### Point defects in crystals that contain palladium, with computed distance to the site's neighbours and change in volume per atom

Calculations with PBE in Quantum ESPRESSO 7.5 were carried out for 13 point defects in crystals that contain palladium, and the resulting distance to the site's neighbours and change in volume per atom are tabulated below.

```
crystal,crystal structure,defect,mean distance to neighbours (Å),change in volume (%)
CoPdO2,R-3m,"Sb-doped, cell of 28 atoms",2.043,5.45
Hf2Al3Pd,R-3m,"Ag-doped, cell of 24 atoms",2.652,0.72
PdIr2,I4/mmm,"In-doped, cell of 27 atoms",2.777,1.29
AuPdSn2,P-3m1,"Ge-doped, cell of 36 atoms",2.864,1.39
Pd,fcc,12.5% Ag,2.807,1.56
KPd2O3,R-3m,"N-doped, cell of 24 atoms",1.983,0.15
FePd3,Cu3Au type,25% Mn,2.771,0.50
PdPtSi,half-Heusler,"Ge-doped, cell of 24 atoms",2.536,0.97
PdPtS2,Pmm2,"Bi-doped, cell of 24 atoms",2.723,4.43
PdIrGe,P4/nmm,"In-doped, cell of 24 atoms",2.555,2.31
Ni3PdSi4,Pm,16.7% Pt,2.623,3.21
PdPtSi2,P4mm,"Al-doped, cell of 32 atoms",2.583,0.08
Co5Pd,P-6m2,20% Fe,2.605,1.75
```

The largest distance to the site's neighbours in the table is found for Ge-doped AuPdSn2, at 2.864 Å, and the smallest distance to the site's neighbours for N-doped KPd2O3, at 1.983 Å. No clear relation between the change in volume per atom and the distance to the site's neighbours can be seen in this table.